VASP 6.6.1 calculations at the PBEsol level provide the effective hole mass and mean nearest-neighbour distance listed here for 10 crystals that contain magnesium.

\begin{tabular}{lrrr}
\hline
crystal & structure & hole mass (mₑ) & mean nearest-neighbour distance (Å) \\
\hline
SrCaMg2O8 & P-1 & 1.35 & 1.726 \\
CaMgTi2O6 & Imm2 & 0.96 & 1.969 \\
Mg3Zn4CdO8 & Pm & 0.67 & 1.979 \\
Mg3SeS2 & P31m & 0.66 & 2.462 \\
Mg4TeSeS2 & P-4m2 & 0.66 & 2.522 \\
Mg3ZnSe2S2 & P3m1 & 0.57 & 2.451 \\
MgZn2CdSe4 & Amm2 & 0.32 & 2.483 \\
Mg4HgSe2S3 & R3m & 0.32 & 2.486 \\
MgZnTe2 & R3m & 0.27 & 2.671 \\
Cs2MgPbBr6 & P4/mmm & 0.18 & 2.955 \\
\hline
\end{tabular}

With 2.955 Å, Cs2MgPbBr6 has the largest mean nearest-neighbour distance listed, while SrCaMg2O8 has the smallest at 1.726 Å. The table shows a tendency for a larger mean nearest-neighbour distance to go along with a smaller effective hole mass. Against the tendency, Mg4TeSeS2 has a larger mean nearest-neighbour distance than MgZn2CdSe4 (2.522 Å against 2.483 Å) and still an effective hole mass that is larger, 0.66 mₑ against 0.32 mₑ.